### A comparison of band gap and ionisation energy among films with (11-20) faces

The table below lists the band gap and ionisation energy of 12 films with (11-20) faces, calculated with r2SCAN in VASP. The crystal structures used here had been relaxed beforehand with PBEsol.

\begin{tabular}{lrrrr}
\hline
crystal & crystal structure & film & band gap (eV) & ionisation energy (eV) \\
\hline
CsK3Tl2Br6(11-20) & – & 7 Å, Tl at the surface & 3.83 & 5.923 \\
Al4SbAs2P(11-20) & R3m & 4.1 Å & 2.15 & 5.822 \\
Al2BiAs(11-20) & R3m & 4.2 Å & 1.77 & 5.283 \\
GaInSbAs(11-20) & P3m1 & 4.3 Å & 1.64 & 5.409 \\
MgSnCS(11-20) & R3m & 3.8 Å & 1.14 & 5.384 \\
CaZn2SbAs(11-20) & P3m1 & 8.5 Å & 1.07 & 4.266 \\
Ga2In2SbAs3(11-20) & R3m & 10.6 Å & 0.97 & 5.009 \\
SnGeSiC(11-20) & P3m1 & 3.7 Å & 0.89 & 4.957 \\
GeSe(11-20) & R3m & 21.5 Å & 0.52 & 4.689 \\
SnPbTeSe(11-20) & R3m & 6.6 Å & 0.46 & 4.447 \\
SrAl2Si2(11-20) & P-3m1 & 12.5 Å & 0.27 & 3.642 \\
MoSi3C4(11-20) & P3m1 & 4.6 Å & 0.21 & 5.175 \\
\hline
\end{tabular}

Where the ionisation energy is higher, the band gap is usually larger too. Compare MoSi3C4(11-20) and CaZn2SbAs(11-20). The ionisation energy of MoSi3C4(11-20) (5.175 eV) is higher than that of CaZn2SbAs(11-20) (4.266 eV), but the band gap of MoSi3C4(11-20) (0.21 eV) is smaller than that of CaZn2SbAs(11-20) (1.07 eV). If we split the table into crystals that contain silicon and those that do not, the 3 in the first group have a mean band gap of 0.46 eV and the rest a mean of 1.51 eV. MoSi3C4(11-20) and CsK3Tl2Br6(11-20) mark the lower and upper limits of the band gap, with 0.21 eV and 3.83 eV respectively.